Results for crystals of space group Pm-3 that contain oxygen: density and lattice parameter a

The following 6 crystals of space group Pm-3 that contain oxygen are shown with density and lattice parameter a. The calculations used PBE and were run in VASP. Unlike the other values, the mean atomic mass follows directly from the formula.

```
crystal    mean atomic mass (u)  density (g/cm³)   a (Å)
CaMgPt6O8                    85            11.48  5.8204
SrCaPt6O8                    89            11.58  5.8916
SrMgPt6O8                    88            11.74  5.8436
BaMgPt6O8                    91            11.92  5.8809
MgZnPt6O8                    87            11.94  5.7793
CaPt6PbO8                    97            12.45  5.9070
```

Where the mean atomic mass is higher, the lattice parameter a is mostly larger as well. This does not hold for BaMgPt6O8 and SrCaPt6O8. BaMgPt6O8 has the higher mean atomic mass of the two, 91 u against 89 u. Its lattice parameter a of 5.8809 Å is smaller than the 5.8916 Å of SrCaPt6O8.

Some of these crystals exist only on paper. Calculations of this kind do not show which ones can be made.